# Computed effective hole mass and elastic constant C13 across crystals that contain cadmium

The following table gathers 10 crystals that contain cadmium, together with their effective hole mass and elastic constant C13 as calculated at the r2SCAN level in GPAW 26.7.0.

```
crystal,structure,hole mass (mₑ),C13 (GPa)
Ga2CdGeAs4,I-42m,0.1,50.6
Ga2CdSiAs4,I-42m,0.1,53.3
ZnCdHgTe3,P3m1,0.2,27.8
ZnCdHgSe3,P3m1,0.2,38.5
In2CdSnP4,I-42m,0.2,53.3
CdTe,wurtzite,0.2,26.7
ZnCdSe2,P-4m2,0.3,49.8
ZnCdTe2,P3m1,0.3,26.6
CdAg2SiS4,I-42m,1.0,55.1
Na2CdSiS4,I-42m,1.3,30.4
```

Of all the crystals here, CdAg2SiS4 has the highest elastic constant C13 (55.1 GPa), while ZnCdTe2 has the lowest (26.6 GPa). A plot of the elastic constant C13 against the effective hole mass would show the points scattered without a clear trend. For the 3 crystals in the table that contain tellurium, the elastic constant C13 averages 27.0 GPa. The other crystals have a mean elastic constant C13 of 47.3 GPa.